### Crystals that contain indium: volume per atom and formation energy

The values in the table are computed ones: the volume per atom and formation energy of 13 crystals that contain indium, from PET-OMat-S runs in UPET.

| crystal | structure | volume per atom (Å³) | formation energy (eV/atom) |
|---|---|---|---|
| In2NiSn | Heusler | 22.0 | 0.30 |
| In2BSb2P | P3m1 | 26.6 | 0.21 |
| InBSbN | R3m | 17.7 | 0.10 |
| MnInCu4 | P6_3mc | 14.1 | 0.05 |
| Al4InSb4N | R3m | 27.1 | 0.02 |
| GaIn2Sb2As | Pmn2_1 | 31.9 | -0.16 |
| Al2In3As4N | R3m | 24.3 | -0.16 |
| In8CoCuPd2 | P422 | 20.4 | -0.17 |
| In4As3P | Pmm2 | 28.8 | -0.23 |
| Ga2In5As3P4 | R3m | 26.2 | -0.23 |
| AlIn2As3 | Pm | 27.4 | -0.30 |
| InAlN2 | Pm | 10.8 | -0.34 |
| Al5Ga2InAs2N6 | Imm2 | 14.1 | -0.60 |

- Among these crystals, InAlN2 has the smallest volume per atom, 10.8 Å³, while GaIn2Sb2As has the largest volume per atom, 31.9 Å³.
- We looked for a trend between the formation energy and the volume per atom here and found none worth stating.
- Averaged over the 3 crystals that contain phosphorus, the volume per atom is 27.2 Å³. For the remaining crystals the average is 21.0 Å³.